Crystals of space group P6_3mc: band gap and mean nearest-neighbour distance

For 11 crystals of space group P6_3mc, the band gap and mean nearest-neighbour distance were calculated with rSCAN using VASP 6.6.1. The results are collected in the following table. Unlike the other columns, the mean atomic mass is derived from the formula alone and not from the calculations.

```
crystal  mean atomic mass (u)  band gap (eV)  mean nearest-neighbour distance (Å)
MgS                     28.18          4.125                               2.4432
RbCdBr3                 87.52          3.387                               2.9889
ZnS                     48.72          2.743                               2.3291
ZnSe                    72.18          1.866                               2.4520
LiCoO2                  24.47          1.826                               1.9469
LaTeF                   95.17          1.817                               2.7536
CdS                     72.23          1.548                               2.5459
BiTeF                  118.53          1.418                               2.6996
NaSnSb                  87.82          0.179                               3.0311
HgTe                   164.09          0.000                               2.8507
HgS                    116.33          0.000                               2.5700
```

Of all crystals listed, NaSnSb shows the largest mean nearest-neighbour distance (3.0311 Å). At the other end of the range stands LiCoO2, with 1.9469 Å. Ordering the crystals by mean nearest-neighbour distance shows that the mean atomic mass mostly follows. Those with a larger mean nearest-neighbour distance usually have a higher mean atomic mass. The trend does not hold for all pairs. The mean nearest-neighbour distance of RbCdBr3 is larger than that of BiTeF (2.9889 Å against 2.6996 Å), but its mean atomic mass is lower (87.52 u against 118.53 u). Another case of this kind concerns NaSnSb and HgTe. The mean nearest-neighbour distance of NaSnSb, at 3.0311 Å, is larger than the 2.8507 Å found for HgTe. Nevertheless, its mean atomic mass is lower, with 87.82 u compared with 164.09 u. Descending one group of the periodic table in the series ZnS 2.3291 Å, CdS 2.5459 Å, HgS 2.5700 Å, the mean nearest-neighbour distance increases at every step.